We begin with a table of 7 crystals of two elements and their Poisson's ratio and effective electron mass. The values come from calculations with PBEsol, carried out in Quantum ESPRESSO 7.5.

```
crystal           Poisson's ratio  electron mass (mₑ)
TlCl (rock salt)           0.3549                0.32
SiSe2 (P3_221)             0.3212                0.42
ScN (P6_3/mmc)             0.3184                0.33
InBr (Cmcm)                0.3117                0.19
ZrO2 (P2_1/c)              0.2858                1.41
ZnTe (P6_422)              0.2848                0.06
SiO2 (P4_12_12)           -0.2328                0.54
```

Knowing the effective electron mass of a crystal here tells us little about its Poisson's ratio.